Computed formation energy, mean nearest-neighbour distance and band gap of crystals that contain zirconium

Each row holds one of 18 crystals that contain zirconium. The columns give the formation energy, mean nearest-neighbour distance and band gap, calculated with WC in SIESTA. Some crystals in this list exist only on paper. The calculations do not show whether they can be made.

| crystal | structure | formation energy (eV/atom) | mean nearest-neighbour distance (Å) | band gap (eV) |
|---|---|---|---|---|
| Zr2SiGeO8 | I-4 | −2.93 | 1.8013 | 3.9 |
| Zr2HfSiO8 | Cm | −3.27 | 1.9227 | 3.5 |
| ZrTiGe2O6 | I4mm | −2.35 | 1.9602 | 1.5 |
| Zr2HfTiO8 | P-42m | −3.62 | 1.9948 | 3.4 |
| ZrO2 | I4_1/amd | −3.62 | 2.0692 | 3.8 |
| ZrTiPb2O6 | R3m | −2.55 | 2.0858 | 2.5 |
| ZrTiPb2O6 | P4/mmm | −2.53 | 2.1449 | 1.6 |
| SrCaZr2O6 | I-42m | −3.49 | 2.1715 | 3.7 |
| Ba2ZrTiO6 | Amm2 | −3.45 | 2.1783 | 2.2 |
| Zr2Nb2RuN5 | R3m | −1.39 | 2.1931 | 0.0 |
| Zr2HfPb3O9 | Cmmm | −2.60 | 2.2077 | 2.3 |
| Sr2ZrHfO6 | P4/mmm | −3.50 | 2.2271 | 3.3 |
| ZrHfPb2O6 | P4/mmm | −2.61 | 2.2344 | 2.3 |
| Zr2HfN3 | P2_1/m | −2.17 | 2.2488 | 0.0 |
| ZrHfCN | Pm | −1.63 | 2.2681 | 0.0 |
| ZrHfCo4SiGe3 | Amm2 | −0.55 | 2.3767 | 0.0 |
| Ba2ZrTe4 | I4/mmm | −1.36 | 2.9736 | 0.0 |
| YZrHf2 | Pmm2 | 0.09 | 3.1462 | 0.0 |

In most cases, the crystal with the larger band gap has the lower formation energy. Some pairs break this pattern. Zr2SiGeO8 and Zr2HfTiO8 form an exception. The band gap of Zr2SiGeO8 is 3.9 eV, against 3.4 eV for Zr2HfTiO8. The formation energy of Zr2SiGeO8 is −2.93 eV/atom, which is higher than the −3.62 eV/atom of Zr2HfTiO8. Likewise, ZrTiPb2O6 (R3m) runs against the tendency when compared with Ba2ZrTiO6. Its band gap of 2.5 eV is larger than the 2.2 eV of Ba2ZrTiO6. Its formation energy of −2.55 eV/atom is higher than the −3.45 eV/atom of Ba2ZrTiO6. The 12 crystals that contain oxygen have a mean band gap of 2.8 eV. The other crystals have a mean of 0.0 eV.